We ran PBEsol calculations in VASP on 14 crystals of four elements, and what you see in the table are the resulting formation energy and volume per atom. The mean atomic mass isn't something we calculated. It follows directly from the formula.

| crystal | structure | mean atomic mass (u) | formation energy (eV/atom) | volume per atom (Å³) |
|---|---|---|---|---|
| CoCuAgSn | F-43m | 87.26 | 0.17 | 14.68 |
| TaSi5SnC5 | Cm | 41.68 | 0.17 | 12.68 |
| Al2Ga3Sb4As | Imm2 | 82.51 | -0.14 | 27.59 |
| LaZnCo2Ni2 | Ama2 | 73.26 | -0.17 | 14.24 |
| AlIn2B3N6 | P31m | 31.09 | -0.32 | 9.62 |
| CoNi2Ru2Si10 | R3m | 43.95 | -0.45 | 13.58 |
| Pd3Pt2RuSi3 | Amm2 | 99.42 | -0.66 | 14.08 |
| CoPt6IrSi8 | Cm | 102.89 | -0.75 | 14.33 |
| NbAl2WN4 | P3m1 | 48.34 | -0.85 | 11.40 |
| Ba3HfSn2S9 | Cmmm | 74.43 | -1.29 | 24.76 |
| MgCdHgO3 | Cmc2_1 | 64.22 | -1.31 | 15.08 |
| ZrTi2Nb3N6 | P3m1 | 45.81 | -1.58 | 10.31 |
| MgMoH2O5 | P-1 | 22.47 | -1.97 | 11.70 |
| Ti2NbVO8 | Immm | 30.63 | -2.87 | 10.57 |

So mean atomic mass and volume per atom tend to rise together, and a higher mean atomic mass generally means a larger volume per atom. If you compare Pd3Pt2RuSi3 with MgCdHgO3, it goes against the trend. Pd3Pt2RuSi3 has the higher mean atomic mass (99.42 u against 64.22 u), and still its volume per atom (14.08 Å³) is smaller than that of MgCdHgO3 (15.08 Å³). Compare LaZnCo2Ni2 and Ba3HfSn2S9. Their mean atomic mass is nearly the same, 73.26 u and 74.43 u, but their volume per atom differs clearly, 14.24 Å³ against 24.76 Å³. Averaged over the 3 crystals that contain nitrogen, the volume per atom is 10.44 Å³, while the others come to 15.75 Å³. So a word of caution: whether every crystal here can be made is not something these calculations show, and a few are known only on paper.